The table below gives the effective hole mass and density for 7 crystals of space group R-3 that contain oxygen, all of them calculated with r2SCAN+rVV10 in VASP.

| crystal | hole mass (mₑ) | density (g/cm³) |
|---|---|---|
| Na2NbSbO6 | 3.104 | 5.070 |
| CaCdC2O6 | 2.005 | 3.841 |
| Si3SnO6 | 0.452 | 3.888 |
| Li2SbPO6 | 2.093 | 5.043 |
| Ge2O3 | 0.676 | 4.881 |
| HfSnO3 | 0.535 | 6.801 |
| Li2VSbO6 | 1.831 | 4.859 |

In this set, the density is highest for HfSnO3 and lowest for CaCdC2O6, at 6.801 g/cm³ and 3.841 g/cm³ respectively. The density and the effective hole mass show no consistent relation across these crystals. I find a clear difference in effective hole mass between CaCdC2O6 and Si3SnO6, 2.005 mₑ against 0.452 mₑ, even though their densities are close at 3.841 g/cm³ and 3.888 g/cm³.

I note that such calculations cannot tell whether each of these crystals can actually be made, and some exist only as hypothetical structures.